## Computed mean nearest-neighbour distance and density of crystals that contain silicon

The following mean nearest-neighbour distance and density of 12 crystals that contain silicon were calculated with VASP at the rev-vdW-DF2 level. Unlike the other columns, the mean atomic mass follows directly from the formula.

| crystal | mean nearest-neighbour distance (Å) | mean atomic mass (u) | density (g/cm³) |
|---|---|---|---|
| SiC (NiAs type) | 2.038 | 20 | 3.933 |
| Si7SnC4 (P3m1) | 1.998 | 30 | 3.582 |
| Si2GeC (P3m1) | 2.049 | 35 | 3.683 |
| SiSnC2 (P-3m1) | 2.011 | 43 | 5.170 |
| TaSi2C3 (P3m1) | 1.869 | 46 | 6.729 |
| Si6GePb2C7 (P3m1) | 1.986 | 46 | 5.538 |
| Si5Ge3PbC3 (P3m1) | 2.210 | 50 | 5.216 |
| ZrTiSi2Ge2 (F222) | 2.658 | 57 | 5.766 |
| SiBr4 (P2_1/c) | 2.214 | 70 | 3.530 |
| SiSI2 (C2/m) | 2.426 | 78 | 4.210 |
| SiGePbC (P3m1) | 2.232 | 80 | 6.500 |
| SiGe2Pb (Pmm2) | 2.551 | 95 | 5.806 |

The mean nearest-neighbour distance tends to follow the mean atomic mass: a higher mean atomic mass usually comes with a larger mean nearest-neighbour distance. The tendency does not hold for TaSi2C3 and SiC. With a higher mean atomic mass (46 u against 20 u), TaSi2C3 still has a smaller mean nearest-neighbour distance (1.869 Å against 2.038 Å). ZrTiSi2Ge2 has the largest mean nearest-neighbour distance in the table (2.658 Å), and TaSi2C3 has the smallest mean nearest-neighbour distance (1.869 Å).